Below are electron affinity, band gap and ionisation energy for 9 films with (001) faces. These are calculated values, obtained with PBE0@PBE in GPAW 26.7.0. The geometries used here come from a prior PBEsol relaxation.

| crystal | crystal structure | film | electron affinity (eV) | band gap (eV) | ionisation energy (eV) |
|---|---|---|---|---|---|
| SiO2(001) | P4_32_12 | 4.6 Å | 3.896 | 4.39 | 8.3 |
| WPbO4(001) | I4_1/a | 9.0 Å | 3.057 | 5.08 | 8.1 |
| ZnP2(001) | – | 14 Å, P at the surface | 2.975 | 2.90 | 5.9 |
| AgCl(001) | rock salt | 21.8 Å | 3.677 | 3.17 | 6.9 |
| Zn3SbP5(001) | – | 14 Å, Sb at the surface | 2.585 | 2.62 | 5.2 |
| MgZnO2(001) | I4_1/amd | 6.4 Å | 2.486 | 3.76 | 6.2 |
| La2CdSnO6(001) | P2_1/c | 9.0 Å | 2.959 | 4.01 | 7.0 |
| GeSnO4(001) | P-42_1m | 6.1 Å | 5.905 | 3.77 | 9.7 |
| CsBSe3(001) | P2_1/c | 8.9 Å | 2.152 | 3.43 | 5.6 |

A higher ionisation energy tends to go with a larger electron affinity. This is a tendency, not a strict rule. An exception: WPbO4(001) has a higher ionisation energy than AgCl(001) (8.1 eV against 6.9 eV), yet its electron affinity of 3.057 eV is smaller than the 3.677 eV of AgCl(001). GeSnO4(001) has the highest ionisation energy in the table, at 9.7 eV. Zn3SbP5(001) has the lowest, at 5.2 eV.